## Computed outward shift of the neighbours and maximum shift of a host atom across point defects in crystals that contain phosphorus

Using the unnamed code with PBE, we calculated the outward shift of the neighbours and maximum shift of a host atom of 9 point defects in crystals that contain phosphorus. The results are tabulated here.

| crystal | crystal structure | defect | mean outward shift of neighbours (Å) | max. shift of a host atom (Å) |
|---|---|---|---|---|
| In5AsP4 | R3m | In vacancy (site 3 of 5), cell of 29 atoms | -0.14 | 0.22 |
| In4SbAs2P | Amm2 | Sb-on-P antisite, cell of 32 atoms | 0.19 | 0.20 |
| Y2P3H6F3 | P321 | H vacancy, cell of 41 atoms | 0.14 | 0.47 |
| Al7As6P | R3m | P-on-As antisite (site 3 of 6), cell of 56 atoms | -0.06 | 0.07 |
| AgP2 | P2_1/c | P vacancy (5-fold site), cell of 23 atoms | 0.12 | 0.40 |
| Al5AsP4 | R3m | Al vacancy (site 2 of 5), cell of 69 atoms | -0.21 | 0.30 |
| Mn3P2 | C2/m | Mn vacancy (11-fold site), cell of 29 atoms | -0.01 | 0.21 |
| NiMoP2 | P6_3/mmc | Mo-on-P antisite, cell of 32 atoms | 0.17 | 0.26 |
| Ga4AsP3 | Amm2 | P vacancy (site 2 of 2), cell of 31 atoms | -0.13 | 0.45 |

With 0.47 Å, the maximum shift of a host atom of the H vacancy in Y2P3H6F3 is the largest in the set. At the other end, the P-on-As antisite in Al7As6P has 0.07 Å. We see no systematic dependence of maximum shift of a host atom on outward shift of the neighbours here.